This table holds calculated minimum direct gap and mean nearest-neighbour distance for 8 crystals of space group Immm. The method was PBE, run in CP2K 2026.2. The mean atomic mass comes from the formula alone. No calculation is needed for it.

| crystal | minimum direct gap (eV) | mean nearest-neighbour distance (Å) | mean atomic mass (u) |
|---|---|---|---|
| La3Ti2N3O4 | 1.0 | 2.1617 | 51.5 |
| Lu2InN3 | 1.2 | 2.3607 | 84.5 |
| TaNbAl2O8 | 1.6 | 1.9600 | 38.0 |
| TiSi3O8 | 1.7 | 1.7973 | 21.7 |
| Rb2PtS2 | 1.7 | 2.8214 | 86.0 |
| Y2TaNbO8 | 2.3 | 2.0251 | 48.3 |
| Zr2HfTiO8 | 2.5 | 2.0286 | 44.7 |
| Hf3SiO8 | 2.8 | 1.9232 | 57.6 |

Crystals with a higher mean atomic mass mostly have a larger mean nearest-neighbour distance as well. Hf3SiO8 is an exception. Its mean atomic mass is higher than that of Zr2HfTiO8, 57.6 u against 44.7 u. Yet its mean nearest-neighbour distance is smaller, 1.9232 Å against 2.0286 Å. In mean nearest-neighbour distance, Rb2PtS2 leads the table with 2.8214 Å. TiSi3O8 comes last with 1.7973 Å.